This table covers maximum shift of a host atom, outward shift of the neighbours and defect formation energy for 18 gallium vacancies. The numbers come from calculations. They were run in UPET with PET-OMat-S.

| crystal | crystal structure | defect | max. shift of a host atom (Å) | mean outward shift of neighbours (Å) | defect formation energy (eV) |
|---|---|---|---|---|---|
| ScGaO3 | R32 | Ga vacancy, cell of 39 atoms | 0.273 | 0.23 | 8.508 |
| AlGa3In2N6 | P3m1 | Ga vacancy (site 1 of 3), cell of 35 atoms | 0.414 | 0.30 | 6.935 |
| GaCuO2 | R-3m | Ga vacancy, cell of 27 atoms | 0.202 | 0.20 | 5.776 |
| ScAlGaN3 | Imm2 | Ga vacancy, cell of 29 atoms | 0.165 | 0.12 | 4.571 |
| GaIn3P4 | P-43m | Ga vacancy, cell of 31 atoms | 0.216 | -0.22 | 4.307 |
| AlGa3In2P6 | P3m1 | Ga vacancy (site 2 of 3), cell of 35 atoms | 0.078 | -0.01 | 4.186 |
| Ga3AsP2 | P-4m2 | Ga vacancy (site 3 of 4), cell of 23 atoms | 0.087 | -0.07 | 4.106 |
| Ga3InP4 | R3m | Ga vacancy (site 3 of 3), cell of 31 atoms | 0.223 | -0.07 | 4.043 |
| Ga5InAs4P2 | P3m1 | Ga vacancy (site 2 of 5), cell of 35 atoms | 0.173 | -0.17 | 3.254 |
| Ga3AlAs4 | Pmm2 | Ga vacancy (site 2 of 2), cell of 31 atoms | 0.210 | -0.21 | 3.181 |
| Al3Ga5As8 | Cm | Ga vacancy (site 4 of 5), cell of 31 atoms | 0.298 | -0.11 | 3.061 |
| Ga6SbAs5 | P3m1 | Ga vacancy (site 2 of 6), cell of 35 atoms | 0.257 | -0.18 | 2.776 |
| GaP | R-3m | Ga vacancy, cell of 27 atoms | 0.478 | -0.03 | 2.591 |
| GaIn2Sb3 | Imm2 | Ga vacancy, cell of 29 atoms | 0.425 | -0.34 | 1.911 |
| Ga13C2 | R-3m | Ga vacancy (next to 6 Ga), cell of 29 atoms | 0.500 | -0.21 | 1.527 |
| GaS | – | Ga vacancy, sheet, cell of 35 atoms | 1.235 | -0.30 | 1.039 |
| TiGa3 | I4/mmm | Ga vacancy (site 2 of 2), cell of 35 atoms | 0.085 | -0.04 | 0.986 |
| YGa2 | P6/mmm | Ga vacancy, cell of 23 atoms | 0.224 | -0.22 | 0.505 |

The top value of the outward shift of the neighbours belongs to the Ga vacancy in AlGa3In2N6: 0.30 Å. The bottom value belongs to the Ga vacancy in GaIn2Sb3: -0.34 Å. Compare the defect formation energy with the outward shift of the neighbours. Crystals with a higher defect formation energy mostly have a larger outward shift of the neighbours too. This is a tendency, not a rule. An exception is the Ga vacancy in GaIn3P4 compared with the Ga vacancy in TiGa3. Its defect formation energy is higher: 4.307 eV versus 0.986 eV. Its outward shift of the neighbours is smaller: -0.22 Å versus -0.04 Å. Defects are treated as neutral. Any atom added or removed is exchanged with its pure element.